Density of states near the Fermi level, maximum atomic spin moment and work function calculated for films with (0001) faces that contain cobalt

For 8 films with (0001) faces that contain cobalt we calculated the density of states near the Fermi level, maximum atomic spin moment and work function with PBE, using SIESTA. The results are collected in the table below. Prior to these calculations, all structures were relaxed with PBEsol.

| crystal | crystal structure | film | DOS within 0.2 eV of the Fermi level (states/eV per atom) | max. spin moment of an atom (μB) | work function (eV) |
|---|---|---|---|---|---|
| TaCo3(0001) | – | 10 Å, Co at the surface | 0.85 | 1.1 | 4.65 |
| Co3W(0001) | P6_3/mmc | 4.0 Å | 1.11 | 0.8 | 4.69 |
| FeCo2(0001) | P-3m1 | 6.1 Å | 1.05 | 2.4 | 4.78 |
| Co(0001) | P6_3/mmc | 13.9 Å | 0.95 | 1.7 | 4.88 |
| Ta5Co9Ag6(0001) | – | 10 Å, Ag at the surface | 0.65 | 0.5 | 4.94 |
| Co2Pd(0001) | – | 12 Å, Pd at the surface | 0.87 | 1.8 | 4.98 |
| Co2Ru(0001) | – | 12 Å, Ru at the surface | 1.13 | 1.6 | 5.06 |
| Co2Ir(0001) | – | 12 Å, Ir at the surface | 0.98 | 1.7 | 5.10 |

For the crystals in the table, the maximum atomic spin moment and the work function appear to be unrelated. Values of the maximum atomic spin moment range from 0.5 μB for Ta5Co9Ag6(0001) to 2.4 μB for FeCo2(0001).